Results for point defects in crystals that contain selenium: maximum gap near the Fermi level and maximum shift of a host atom

For 13 point defects in crystals that contain selenium we compute the maximum gap near the Fermi level and maximum shift of a host atom with PBE in CP2K. The table gives the values.

| crystal | crystal structure | defect | max. gap near the Fermi level (eV) | max. shift of a host atom (Å) |
|---|---|---|---|---|
| Zn3SeS2 | Cm | S-on-Se antisite, +1.2% biaxial strain in the (11-20) plane, cell of 24 atoms | 1.34 | 0.12 |
| Pb3TeSeS | P3m1 | Pb vacancy (next to 3 S and 3 Se), cell of 23 atoms | 0.69 | 0.31 |
| PtSe2 | – | Pt-on-Se antisite, sheet, cell of 36 atoms | 1.38 | 0.03 |
| KPt2Se3 | R-3m | K vacancy, cell of 23 atoms | 0.87 | 0.08 |
| PtSnSeS3 | Ima2 | Se-on-S antisite (next to 2 Pt and 1 Sn), cell of 24 atoms | 0.51 | 0.04 |
| AlAgSe2 | I-42d | Ag vacancy, cell of 31 atoms | 1.33 | 0.19 |
| ZnSe | zinc blende | Li interstitial, cell of 33 atoms | 1.08 | 0.07 |
| Zn2SeS | P3m1 | Zn vacancy (next to 1 S and 3 Se), −3% biaxial strain in the (0001) plane, cell of 35 atoms | 1.39 | 0.24 |
| CsRbTeSe4 | Cm | Te-on-Se antisite (site 2 of 2), cell of 28 atoms | 0.89 | 0.14 |
| Pb2SeS | P4/nmm | S-on-Se antisite, cell of 32 atoms | 0.41 | 0.06 |
| ZrHfSe4 | I-4m2 | Hf vacancy, cell of 29 atoms | 0.23 | 0.12 |
| Pb4TeSeS2 | P2/m | Pb vacancy (next to 3 S, 1 Se and 2 Te), cell of 31 atoms | 0.41 | 0.18 |
| SnSeS | Imma | S-on-Se antisite, cell of 24 atoms | 0.44 | 0.03 |

For the 3 crystals that contain tellurium, the mean maximum shift of a host atom is 0.21 Å, compared with 0.10 Å for the rest. In this table the maximum shift of a host atom and the maximum gap near the Fermi level show no clear relation.